The following table contains the maximum atomic spin moments of 11 crystals that contain lead. None of the values are measured. They were obtained from calculations with r2SCAN+rVV10 in VASP 6.6.1. Before these calculations, the structures had been relaxed with PBE. The column for mean atomic mass comes from the chemical formula alone and not from the calculations.

\begin{tabular}{lrrr}
\hline
crystal & structure & mean atomic mass (u) & max. spin moment of an atom (μB) \\
\hline
Sr2MnRePb4 & I-4m2 & 156 & 3.9 \\
MnPb & P2\_13 & 131 & 4.0 \\
CoAg2Pb & Heusler & 120 & 2.0 \\
TiBeCdPb2 & P4/nmm & 117 & 1.0 \\
SrTiBePb2 & P4/nmm & 112 & 1.4 \\
BaV2PbSe6 & P-6m2 & 92 & 1.6 \\
HfRuPb2O6 & C2/m & 79 & 1.5 \\
MnPbO2 & R-3m & 74 & 3.9 \\
RuSnPb2O6 & I4/m & 73 & 1.5 \\
BaRuSnPbO6 & I-4 & 66 & 1.5 \\
SrMn4PbO6 & Cmmm & 51 & 3.9 \\
\hline
\end{tabular}

For the crystals listed, the mean atomic mass and the maximum atomic spin moment appear to vary independently of each other. The largest maximum atomic spin moment in the table belongs to MnPb (4.0 μB), while TiBeCdPb2 has the smallest (1.0 μB).